Computed Poisson's ratio, longitudinal speed of sound, transverse speed of sound and Young's modulus for crystals that contain platinum

For 14 crystals that contain platinum, Poisson's ratio, longitudinal speed of sound, transverse speed of sound and Young's modulus were calculated with PBEsol, using VASP. The results are tabulated below.

```
crystal,structure,Poisson's ratio,longitudinal speed of sound (km/s),transverse speed of sound (km/s),Young's modulus (GPa)
PtRu2,CdI2 type,0.27,5.874,3.3,435.9
Al4Ni3Pt,Cmmm,0.33,5.833,3.0,185.5
FeNi2Pt,Pmma,0.31,5.353,2.8,265.2
TiPtGe,half-Heusler,0.33,5.005,2.5,170.6
Pt4Mo,I4/m,0.31,4.913,2.6,335.6
Pd3PtS4,Fmmm,0.41,4.593,1.8,65.4
Pt5Mo,P-62m,0.38,4.505,2.0,213.4
PdPt,P4/mmm,0.37,4.495,2.0,194.1
LiPt7,Fm-3m,0.34,4.418,2.2,253.2
PdPtTe4,P2_1/c,0.37,3.781,1.7,76.8
YCdPt,I4mm,0.35,3.703,1.8,91.5
PtBiSe,P2_13,0.35,3.609,1.7,97.3
DyPtBi,half-Heusler,0.31,3.325,1.7,100.6
PtBi2,Pa-3,0.36,3.181,1.5,81.7
```

In most pairs of crystals, the one with the higher transverse speed of sound also has the higher longitudinal speed of sound. LiPt7 and Pd3PtS4 break the pattern. Transverse speed of sound: 2.2 km/s for LiPt7, 1.8 km/s for Pd3PtS4. Longitudinal speed of sound: 4.418 km/s for LiPt7, 4.593 km/s for Pd3PtS4, so the longitudinal speed of sound of LiPt7 is lower. For the 3 crystals that contain bismuth, the mean longitudinal speed of sound comes to 3.372 km/s. The other crystals give 4.770 km/s. Of all entries, PtRu2 shows the highest longitudinal speed of sound (5.874 km/s) and PtBi2 the lowest (3.181 km/s).